Table below has 8 crystals that contain phosphorus. Columns: estimated Vickers hardness, transverse speed of sound, elastic constant C11 and mean nearest-neighbour distance. All values calculated with GFN1-xTB in tblite 0.8.0.

```
crystal           estimated Vickers hardness (GPa)  transverse speed of sound (km/s)  C11 (GPa)  mean nearest-neighbour distance (Å)
In4SbP3 (I-42m)                               2.77                              1.92      80.49                                 2.61
AlP (R-3m)                                    3.93                              3.51      83.20                                 2.40
Al3In2AsP4 (R3m)                              4.05                              2.72     108.31                                 2.42
Al3In4P7 (R3m)                                4.27                              2.76     109.05                                 2.47
Al4GaAs4P (I-4)                               4.65                              2.83      99.62                                 2.40
Al5SbP4 (I-4)                                 5.12                              3.43     106.66                                 2.39
B4SbAs2P (R3m)                               17.30                              4.66     319.22                                 2.03
B4SbAsP2 (R3m)                               17.45                              4.96     318.37                                 2.01
```

The transverse speed of sound of B4SbAsP2 is the highest here, 4.96 km/s. That of In4SbP3 is the lowest, 1.92 km/s. Crystals with a higher transverse speed of sound mostly have a smaller mean nearest-neighbour distance. Not without exceptions. Not all pairs follow. For AlP, transverse speed of sound is 3.51 km/s and mean nearest-neighbour distance is 2.40 Å. For Al5SbP4, transverse speed of sound is 3.43 km/s and mean nearest-neighbour distance is 2.39 Å. So the higher transverse speed of sound comes with the larger mean nearest-neighbour distance here. Split the table. The 3 crystals that contain indium have a mean transverse speed of sound of 2.47 km/s. The remaining ones have 3.88 km/s.